Calculated ionisation energy, surface energy and minimum direct gap for films that contain zinc

The table below lists the ionisation energy, surface energy and minimum direct gap of 11 films that contain zinc, calculated with PBEsol in SIESTA 5.4.2.

\begin{tabular}{lrrrrr}
\hline
crystal & crystal structure & film & ionisation energy (eV) & surface energy (J/m²) & minimum direct gap (eV) \\
\hline
Zn5Se4S(100) & I-4m2 & 4.0 Å & 5.927 & 0.4 & 2.88 \\
Mg2ZnHgSe4(010) & Cm & 4.2 Å & 6.018 & 0.4 & 2.65 \\
ZnS(10-10) & wurtzite & 13.1 Å & 6.076 & 0.6 & 2.60 \\
Zn2NCl(010) & Pna2\_1 & 10.9 Å & 6.185 & 1.0 & 2.49 \\
Zn2SeS(11-20) & R3m & 5.8 Å & 5.767 & 0.6 & 2.47 \\
ZnCdSe2(11-20) & R3m & 6.2 Å & 5.758 & 0.4 & 1.90 \\
ZnP2(001) & P4\_12\_12 & 13.8 Å & 4.827 & 0.7 & 1.82 \\
ZnO(110) & zinc blende & 6.5 Å & 5.888 & 1.3 & 1.60 \\
ZnCdO2(11-20) & R3m & 6.9 Å & 5.876 & 0.9 & 1.04 \\
MgZnCdO3(11-20) & P3m1 & 7.7 Å & 5.081 & 1.9 & 1.03 \\
SrZn2Sb2(10-11) & P-3m1 & 10.4 Å & 4.112 & 0.7 & 0.71 \\
\hline
\end{tabular}

On the whole, minimum direct gap increases along with ionisation energy: where the ionisation energy is higher, the minimum direct gap is usually larger too. Exceptions exist, such as Zn2NCl(010) compared with Zn5Se4S(100). The ionisation energy of Zn2NCl(010) (6.185 eV) is higher than that of Zn5Se4S(100) (5.927 eV), but its minimum direct gap (2.49 eV) is smaller than 2.88 eV. A further exception is found for ZnO(110) and Zn2SeS(11-20): ZnO(110) has the higher ionisation energy of the two (5.888 eV against 5.767 eV), yet its minimum direct gap is smaller (1.60 eV against 2.47 eV). Of all entries, Zn2NCl(010) has the highest ionisation energy, at 6.185 eV, while SrZn2Sb2(10-11) has the lowest ionisation energy, at 4.112 eV. A pair with nearly identical ionisation energy is Zn5Se4S(100) and ZnO(110), at 5.927 eV and 5.888 eV. Their values of minimum direct gap, 2.88 eV and 1.60 eV, are quite different.